### Computed elastic constant C33, bulk modulus, minimum optical phonon frequency and transverse speed of sound for crystals of four elements

Listed below are the elastic constant C33, bulk modulus, minimum optical phonon frequency and transverse speed of sound of 13 crystals of four elements, as calculated with PBE in GPAW 26.7.0.

```
crystal             C33 (GPa)  bulk modulus (GPa)  min. optical phonon at Γ (cm⁻¹)  transverse speed of sound (km/s)
Li3LaAsP (P3m1)        117.42                  55                              105                               3.2
Al2BSb2As (P3m1)       151.25                  64                               49                               3.0
InBSbP (P3m1)          192.07                  71                               57                               3.0
TiGe2SnO6 (R3m)        141.05                 112                               65                               2.7
AlGaIn2Sb4 (P-4m2)      63.22                  42                               39                               2.1
Be2HgTe2Se (I-4m2)      82.68                  52                               34                               2.1
Zn2CdHgS4 (P3m1)       113.73                  59                               27                               2.1
Zn2HgSe2S (I-4m2)       75.74                  55                               30                               2.0
KAg2PS4 (I-42m)         33.33                  37                               23                               1.9
ZnAg2SiSe4 (I-4)        61.34                  51                               24                               1.8
BaZn2TeC (P3m1)        110.62                  51                               61                               1.7
MgCd3Te2Se2 (P3m1)      65.08                  38                               25                               1.7
Hg4TeSe2S (P3m1)        70.29                  41                               18                               1.3
```

The transverse speed of sound is highest for Li3LaAsP (3.2 km/s) and lowest for Hg4TeSe2S (1.3 km/s). In most cases, the bulk modulus is higher where the transverse speed of sound is higher.

Counter to the trend, Li3LaAsP shows a bulk modulus of 55 GPa, which is lower than the 112 GPa found for TiGe2SnO6, even though Li3LaAsP has the higher transverse speed of sound (3.2 km/s against 2.7 km/s). Likewise, the transverse speed of sound of KAg2PS4 is higher than that of BaZn2TeC (1.9 km/s compared with 1.7 km/s), whereas its bulk modulus is lower (37 GPa against 51 GPa). When the table is divided into the 4 crystals that contain tellurium and the others, mean transverse speeds of sound of 1.7 km/s and 2.4 km/s are found, respectively. The synthesizability of these crystals is not addressed by calculations of this kind, and some are known only on paper.